Ionisation energy, band gap and electron affinity computed for films with (10-10) faces

Calculated values of ionisation energy, band gap and electron affinity for 8 films with (10-10) faces follow. Method: HSE06, program: VASP 6.6.1. The calculations used structures previously relaxed with PBEsol.

| crystal | crystal structure | film | ionisation energy (eV) | band gap (eV) | electron affinity (eV) |
|---|---|---|---|---|---|
| Li3P(10-10) | P6_3/mmc | 7.3 Å | 4.043 | 1.0 | 3.051 |
| Sn3Te2Se(10-10) | P-3m1 | 15.1 Å | 4.391 | 0.3 | 4.058 |
| Ge3Sn(10-10) | P-3m1 | 14.4 Å, H-capped | 4.576 | 0.8 | 3.783 |
| ScAlN2(10-10) | R-3m | 3.5 Å | 4.841 | 2.5 | 2.317 |
| Al4SbAs3(10-10) | – | 14 Å, Sb at the surface | 4.848 | 1.3 | 3.539 |
| InSb(10-10) | wurtzite | 4.0 Å | 5.209 | 1.8 | 3.395 |
| HgTe(10-10) | wurtzite | 16.0 Å | 5.227 | 0.8 | 4.448 |
| ZnS(10-10) | – | 10 Å, S at the surface | 6.636 | 3.5 | 3.102 |

A larger band gap tends to go with a smaller electron affinity in this set. The trend breaks for InSb(10-10) and Li3P(10-10). Although the band gap of InSb(10-10) is larger, at 1.8 eV against 1.0 eV, its electron affinity of 3.395 eV is larger than the 3.051 eV of Li3P(10-10). ZnS(10-10) has the largest band gap in the table, 3.5 eV, and Sn3Te2Se(10-10) the smallest, 0.3 eV.